**Table of films that contain germanium with computed work function and surface energy**

We computed work function and surface energy with PBEsol in the unnamed code for 19 films that contain germanium, and the table gives the results.

| crystal | crystal structure | film | work function (eV) | surface energy (J/m²) |
|---|---|---|---|---|
| ThRu2Ge2(100) | I4/mmm | 8.5 Å | 4.310 | 2.038 |
| V2CoRhGe2(100) | Pmn2_1 | 5.6 Å | 4.599 | 2.198 |
| GeSn3C2(11-20) | P3m1 | 5.7 Å | 4.299 | 0.505 |
| TiCoGe(10-10) | P-62m | 21.1 Å | 4.053 | 2.676 |
| ReGe2(100) | C2/m | 4.0 Å | 4.644 | 1.854 |
| WGe2(101) | I4/mmm | 15.3 Å | 4.857 | 1.694 |
| HfTiSiGe(010) | Pm | 5.5 Å | 4.007 | 1.852 |
| HfCo4Ge6(001) | I-42m | 4.3 Å | 4.970 | 1.680 |
| V2Ru3Ge2(11-20) | R3m | 10.4 Å | 4.604 | 2.312 |
| V3GeN(110) | Cmcm | 8.6 Å | 3.862 | 2.562 |
| NiPtSiGe(100) | Pmn2_1 | 3.6 Å | 4.853 | 1.396 |
| SiGe2Pb(010) | Pmn2_1 | 8.5 Å | 3.973 | 0.634 |
| Pt2SiGe(010) | P2_1/m | 5.5 Å | 4.826 | 1.518 |
| YGe3(001) | Cmcm | 5.8 Å | 4.045 | 1.174 |
| Si3GeSn2C4(11-20) | R3m | 6.8 Å | 4.534 | 1.395 |
| ThGe2(100) | Cmmm | 4.0 Å | 4.738 | 1.260 |
| TaGe2(0001) | P6_222 | 13.5 Å | 4.430 | 1.998 |
| NiPdGe2(100) | Pmn2_1 | 7.0 Å | 4.600 | 1.489 |
| Th3Ge2(101) | P4/mbm | 7.3 Å | 3.341 | 1.627 |

At one end of the work function range we find HfCo4Ge6(001) with 4.970 eV, and at the other end Th3Ge2(101) with 3.341 eV. For these crystals, the surface energy does not follow the work function in any consistent way. ThRu2Ge2(100) and GeSn3C2(11-20) have nearly the same work function (4.310 eV and 4.299 eV), but clearly different surface energies: 2.038 J/m² against 0.505 J/m².